# Calculated density of states near the Fermi level, surface energy, work function and mean nearest-neighbour distance for films with (010) faces

The values below were calculated, not measured. They cover density of states near the Fermi level, surface energy, work function and mean nearest-neighbour distance for 13 films with (010) faces and were obtained with PBEsol in the unnamed plane-wave code.

<table>
<tr><th>crystal</th><th>crystal structure</th><th>film</th><th>DOS within 0.2 eV of the Fermi level (states/eV per atom)</th><th>surface energy (J/m²)</th><th>work function (eV)</th><th>mean nearest-neighbour distance (Å)</th></tr>
<tr><td>LuZr(010)</td><td>Cm</td><td>8.2 Å</td><td>1.315</td><td>1.48</td><td>3.1</td><td>3.07</td></tr>
<tr><td>WMo(010)</td><td>Imma</td><td>4.4 Å</td><td>1.064</td><td>3.23</td><td>4.6</td><td>2.57</td></tr>
<tr><td>V2SbTeS(010)</td><td>P2_1/m</td><td>11.6 Å</td><td>0.771</td><td>1.08</td><td>4.6</td><td>2.41</td></tr>
<tr><td>Ba2SrSi6(010)</td><td>C2/m</td><td>8.0 Å</td><td>0.323</td><td>0.65</td><td>3.3</td><td>2.70</td></tr>
<tr><td>Pd5PtSi3(010)</td><td>Amm2</td><td>11.1 Å</td><td>0.270</td><td>1.73</td><td>4.8</td><td>2.40</td></tr>
<tr><td>CoNiSi2(010)</td><td>Pmc2_1</td><td>17.2 Å</td><td>0.416</td><td>3.32</td><td>4.3</td><td>2.24</td></tr>
<tr><td>AuSn2Sb2(010)</td><td>Aea2</td><td>13.1 Å</td><td>0.429</td><td>0.33</td><td>4.2</td><td>2.75</td></tr>
<tr><td>MgAl5(010)</td><td>C2/m</td><td>8.8 Å</td><td>0.438</td><td>1.04</td><td>3.7</td><td>2.76</td></tr>
<tr><td>Ti2BC(010)</td><td>P2_1/m</td><td>9.1 Å</td><td>0.513</td><td>3.69</td><td>3.9</td><td>1.98</td></tr>
<tr><td>FeNi3B4(010)</td><td>Amm2</td><td>7.1 Å</td><td>0.439</td><td>2.81</td><td>5.0</td><td>1.90</td></tr>
<tr><td>TiCoMo(010)</td><td>Ima2</td><td>8.8 Å</td><td>1.214</td><td>2.91</td><td>3.8</td><td>2.43</td></tr>
<tr><td>TiSi(010)</td><td>Cmmm</td><td>4.1 Å</td><td>0.561</td><td>1.28</td><td>3.7</td><td>2.61</td></tr>
<tr><td>TaNbC2(010)</td><td>R-3m</td><td>7.9 Å</td><td>0.487</td><td>3.58</td><td>4.0</td><td>2.14</td></tr>
</table>

The mean nearest-neighbour distance ranged from 1.90 Å for FeNi3B4(010) to 3.07 Å for LuZr(010). Where the mean nearest-neighbour distance was larger, the surface energy was mostly lower. LuZr(010) and Ba2SrSi6(010) did not fit the tendency. LuZr(010) had the larger mean nearest-neighbour distance, 3.07 Å against 2.70 Å, and still the higher surface energy, 1.48 J/m² against 0.65 J/m².